Overview of minimum direct gaps in crystals that contain sulfur

Values of minimum direct gaps were calculated for 13 crystals that contain sulfur using HSE06@PBE in GPAW and are tabulated here. The crystal structures were relaxed with PBE before these calculations. The mean atomic mass is not a calculated result but follows directly from the formula.

| crystal | structure | minimum direct gap (eV) | mean atomic mass (u) |
|---|---|---|---|
| NaYS2 | R-3m | 4.28 | 44.00 |
| Rb3NbS4 | I-42m | 3.67 | 59.69 |
| LaLuS3 | P3m1 | 3.34 | 82.01 |
| KS | P-62m | 2.87 | 35.58 |
| B2TeS2 | I4_1md | 2.72 | 42.67 |
| Hf2S3O | P2_1 | 2.59 | 78.19 |
| Ca2NbAlS6 | R3 | 2.47 | 39.24 |
| Li5TaS5 | C2/m | 1.93 | 34.18 |
| ZrHfS4 | P4/nbm | 1.84 | 66.33 |
| Sn2SeS3 | Ima2 | 1.53 | 68.76 |
| Rh2S3 | R-3c | 1.34 | 60.40 |
| Lu2HgS4 | spinel | 1.31 | 96.97 |
| WSiGeS6 | P2 | 0.89 | 52.99 |

Across the table, NaYS2 is at the top end of the minimum direct gap range with 4.28 eV, and WSiGeS6 is at the bottom end with 0.89 eV. The data give no clear connection between minimum direct gap and mean atomic mass.